### Density of states near the Fermi level and minimum optical phonon frequency for a set of crystals that contain tantalum

The density of states near the Fermi level and minimum optical phonon frequency of 7 crystals that contain tantalum were computed with vdW-DF in SIESTA 5.4.2. The table collects the results. The mean atomic mass needs no calculation. It follows from the formula.

\begin{tabular}{lrrrr}
\hline
crystal & structure & DOS within 0.2 eV of the Fermi level (states/eV per atom) & min. optical phonon at Γ (cm⁻¹) & mean atomic mass (u) \\
\hline
MgTaO3 & cubic perovskite & 0.317 & -162.28 & 50.65 \\
TaZnO3 & cubic perovskite & 0.393 & -98.44 & 58.87 \\
TaCdO3 & cubic perovskite & 0.417 & 67.36 & 68.27 \\
TaHgO3 & cubic perovskite & 0.347 & -149.24 & 85.91 \\
HfTaC2 & P-4m2 & 0.347 & 125.80 & 95.87 \\
TaN & WC type & 0.034 & 501.63 & 97.48 \\
TaAl & P4/mmm & 0.373 & 193.64 & 103.97 \\
\hline
\end{tabular}

TaN has the highest minimum optical phonon frequency, at 501.63 cm⁻¹, and MgTaO3 the lowest, at -162.28 cm⁻¹. Where the minimum optical phonon frequency is higher, the mean atomic mass is usually higher too. For TaZnO3 and TaHgO3 the order is not as expected. TaZnO3 has a higher minimum optical phonon frequency (-98.44 cm⁻¹ against -149.24 cm⁻¹) and a lower mean atomic mass (58.87 u against 85.91 u). The 4 crystals that contain oxygen have a mean minimum optical phonon frequency of -85.65 cm⁻¹. The others have a mean of 273.69 cm⁻¹.

Negative values in the table denote imaginary phonon frequencies. An imaginary frequency shows that the structure is not stable in this form.